# Results for point defects in crystals that contain magnesium: outward shift of the neighbours, defect formation energy, maximum shift of a host atom and density of states near the Fermi level

The table below lists the outward shift of the neighbours, defect formation energy, maximum shift of a host atom and density of states near the Fermi level of 6 point defects in crystals that contain magnesium, all of which were calculated with PBEsol in VASP.

| crystal | crystal structure | defect | mean outward shift of neighbours (Å) | defect formation energy (eV) | max. shift of a host atom (Å) | DOS within 0.4 eV of the Fermi level (states/eV per atom) |
|---|---|---|---|---|---|---|
| BaMg2 | P6_3/mmc | Mg vacancy (6-fold site), cell of 35 atoms | 0.0 | 0.840 | 0.04 | 0.864 |
| LaMg2 | cubic Laves | La vacancy, cell of 23 atoms | 0.0 | 1.948 | 0.05 | 1.036 |
| Mg | fcc | Mg vacancy, cell of 26 atoms | 0.0 | 0.976 | 0.03 | 0.502 |
| MgAl3 | Cmmm | Mg vacancy, cell of 31 atoms | -0.1 | 0.894 | 0.12 | 0.389 |
| Na4MgAu | I422 | Au-on-Na antisite, cell of 24 atoms | -0.1 | -0.526 | 1.01 | 0.375 |
| Mg3Cu5 | C222 | Mg vacancy (next to 10 Cu and 2 Mg), cell of 31 atoms | -0.1 | 1.257 | 0.76 | 0.311 |

Of all the entries, the Au-on-Na antisite in Na4MgAu shows the largest maximum shift of a host atom, namely 1.01 Å, and the Mg vacancy in Mg the smallest, namely 0.03 Å. In most cases, the crystals whose maximum shift of a host atom is larger are those whose outward shift of the neighbours is smaller. The defect energies are for neutral defects, taking the pure elements as the reservoir for the atoms that are added or removed.